### Computed net spin moments per atom of crystals that contain chromium

Calculations with LDA, performed in GPAW, yield the net spin moments per atom of the 17 crystals that contain chromium listed below. All calculations use structures relaxed beforehand with r2SCAN. Unlike the other columns, the mean atomic mass is obtained from the formula and not from calculation.

| crystal | structure | net moment per atom (μB) | mean atomic mass (u) |
|---|---|---|---|
| Cr3NiBi4 | P-3m1 | 1.292 | 131.33 |
| Na3CrI6 | P-31c | 0.300 | 88.24 |
| K3NaCrCl6 | R-3m | 0.364 | 36.82 |
| CrCo2Ge | Heusler | 1.000 | 60.62 |
| Na3CrCl6 | P-31c | 0.300 | 33.37 |
| Sr2CrO4 | I4/mmm | 0.268 | 41.60 |
| NaCrS2 | R-3m | 0.750 | 34.78 |
| Cr4CdCoO8 | F-43m | 1.055 | 36.24 |
| Cr3NiSb4 | P-3m1 | 1.135 | 87.72 |
| Cr2CdS4 | spinel | 0.857 | 49.23 |
| Cr5Te8 | C2/m | 1.103 | 98.52 |
| Hf4CrN5 | I4/m | 0.216 | 83.60 |
| Ti4CrN5 | I4/m | 0.165 | 31.35 |
| ZrHfCrN3 | P3m1 | 0.000 | 60.62 |
| Ti2Cr2CuAgS8 | Imm2 | 0.427 | 44.83 |
| ZnCr4CoO8 | F-43m | 1.053 | 32.88 |
| MnCr2S4 | spinel | 1.569 | 41.02 |

With respect to the net spin moment per atom, the extremes are MnCr2S4 at 1.569 μB and ZrHfCrN3 at 0.000 μB. No systematic dependence of the mean atomic mass on the net spin moment per atom can be discerned among the crystals listed. The mean net spin moment per atom is 0.127 μB over the 3 crystals that contain nitrogen and 0.820 μB over the remaining ones.